**Computed volumes per atom for crystals that contain tin**

This table gives calculated volumes per atom for 17 crystals that contain tin. The calculations used rev-vdW-DF2 and were run in VASP 6.6.1. The mean atomic mass is set by the formula alone, not by the calculations.

| crystal | volume per atom (Å³) | mean atomic mass (u) |
|---|---|---|
| Ge7SnSe6S2 (Pm) | 23.4 | 73 |
| Sn6S (P-31c) | 26.3 | 106 |
| TiSnTeSe3 (P2_1/m) | 25.6 | 89 |
| ZnSn2Se3 (I4/mmm) | 25.2 | 90 |
| GeSnS2 (P4/nmm) | 23.5 | 64 |
| CrSnTe3 (R-3) | 29.5 | 111 |
| SnPbTe3 (R3m) | 32.8 | 142 |
| Si3GeSnC3 (P3m1) | 14.3 | 39 |
| GeSnSeS (Pc) | 24.2 | 76 |
| ScTaSn2O6 (Pmm2) | 13.8 | 56 |
| Sn2As2Te4S (P-3m1) | 28.2 | 103 |
| Si3SnPbC3 (R3m) | 15.2 | 56 |
| SnC11 (P-6m2) | 11.3 | 21 |
| MnSn (P2_13) | 16.8 | 87 |
| Sn2SO (P-4m2) | 22.1 | 71 |
| HgSnS2 (P4mm) | 24.9 | 96 |
| Pt3SnS8 (C2/m) | 19.7 | 80 |

As a rule, a higher mean atomic mass comes with a larger volume per atom here, with some exceptions. MnSn and GeSnS2 run the other way. The mean atomic mass of MnSn, at 87 u, is higher than the 64 u of GeSnS2, yet the volume per atom of MnSn is smaller, at 16.8 Å³ against 23.5 Å³. HgSnS2 and TiSnTeSe3 are another exception. HgSnS2 has the higher mean atomic mass (96 u against 89 u), yet its volume per atom is smaller than that of TiSnTeSe3: 24.9 Å³ against 25.6 Å³.